The table below gives calculated density and volume per atom for 7 crystals of space group P-6m2 that contain nitrogen, obtained with PBE as implemented in VASP. Mean atomic masses are included for reference and are derived from the formulae, not from the calculations.

| crystal | density (g/cm³) | mean atomic mass (u) | volume per atom (Å³) |
|---|---|---|---|
| AlGaN | 3.9 | 37 | 15.9 |
| HfB3N | 4.9 | 45 | 15.2 |
| Be2CN | 2.3 | 11 | 7.8 |
| ScAl3N3 | 2.7 | 24 | 14.7 |
| PdBiN | 10.1 | 110 | 18.1 |
| ZrZn4N | 6.9 | 61 | 14.8 |
| Ti2Ta3N5 | 11.2 | 71 | 10.5 |

On the whole, mean atomic mass and density rise together: where the mean atomic mass is higher, the density tends to be higher as well. The trend does not hold for PdBiN and Ti2Ta3N5. Although PdBiN has the higher mean atomic mass of the two (110 u versus 71 u), its density of 10.1 g/cm³ is lower than that of Ti2Ta3N5 (11.2 g/cm³). Although the atoms of PdBiN are heavier than those of Ti2Ta3N5, each occupies more space (18.1 Å³ against 10.5 Å³), and this is why PdBiN has the lower density. Across the set, density ranges from 2.3 g/cm³ for Be2CN to 11.2 g/cm³ for Ti2Ta3N5.